For 7 crystals that contain sulfur, the bulk modulus, band gap, elastic constant C11 and mean nearest-neighbour distance were calculated with rVV10, using the unnamed code, and the results are collected in the following table.

```
crystal            bulk modulus (GPa)  band gap (eV)  C11 (GPa)  mean nearest-neighbour distance (Å)
Sn4TeS7 (P3m1)                     33           0.61        103                               2.6591
Zr2Sn2SeS7 (P3m1)                  37           0.58        121                               2.6196
Hf2Sn2SeS7 (P3m1)                  37           0.56        125                               2.6092
Zr3SiS8 (P-3m1)                    40           0.00        131                               2.4699
ZrS2 (CdI2 type)                   39           0.81        132                               2.5883
ZrSi3S8 (P-3m1)                    42           0.27        142                               2.3886
SiS2 (CdI2 type)                   46           1.32        186                               2.3360
```

- A tendency can be seen in the table: a higher elastic constant C11 mostly comes with a smaller mean nearest-neighbour distance.
- Compare ZrS2 with Zr3SiS8. The elastic constant C11 is higher for ZrS2 (132 GPa, against 131 GPa), while the mean nearest-neighbour distance of ZrS2 is larger (2.5883 Å, against 2.4699 Å).
- For the 3 crystals that contain silicon, the elastic constant C11 averages 153 GPa, against 120 GPa for the other crystals.